Computed defect formation energy and gap between filled and empty levels for a set of point defects in crystals that contain oxygen

Using Quantum ESPRESSO 7.5 at the PBE level, the defect formation energy and gap between filled and empty levels were computed for 15 point defects in crystals that contain oxygen, and the table below reports them.

| crystal | crystal structure | defect | defect formation energy (eV) | gap between filled and empty levels (eV) |
|---|---|---|---|---|
| TiMnO3 | R-3 | Mn vacancy, cell of 39 atoms | 1.9 | 0.00 |
| Y2TaNbO8 | C2 | O vacancy (site 4 of 4), cell of 23 atoms | 6.1 | 0.89 |
| SiO2 | Pna2_1 | O interstitial, cell of 25 atoms | 2.0 | 4.32 |
| Ga2O3 | C2/m | Ga vacancy (4-fold site), cell of 29 atoms | 9.0 | 0.03 |
| BaZrO3 | cubic perovskite | Zr-on-Ba antisite, cell of 40 atoms | 3.8 | 0.00 |
| Mg3Zn2CdO6 | P3m1 | Mg-on-Zn antisite (site 1 of 2), cell of 36 atoms | -2.4 | 0.97 |
| CuScO2 | R-3m | O vacancy, cell of 27 atoms | 5.2 | 1.62 |
| LuTaSi2O8 | I-4 | O vacancy (site 1 of 2), cell of 23 atoms | 5.3 | 1.77 |
| ZrHfGe2O8 | I-4 | Cu interstitial, cell of 25 atoms | 5.6 | 0.00 |
| MgZn5O6 | Cm | H interstitial, cell of 25 atoms | 1.4 | 0.00 |
| Al2GaInO6 | R3 | Ga-on-In antisite, cell of 40 atoms | -0.7 | 2.93 |
| LaTaO4 | P2_1/c | Cu interstitial, cell of 25 atoms | 3.6 | 0.00 |
| MgTi2MnO6 | R3 | Ti-on-Mn antisite, cell of 40 atoms | -1.9 | 0.00 |
| Li2NbCo3O8 | P6_3mc | Li vacancy (site 1 of 2), cell of 27 atoms | 3.8 | 0.00 |
| Mg2TiGeO6 | R3 | O interstitial, cell of 41 atoms | 1.9 | 2.89 |

Sorting the table by defect formation energy does not bring the gap between filled and empty levels into any recognisable order.

Each defect is neutral, and its energy is for atoms exchanged with the pure elements.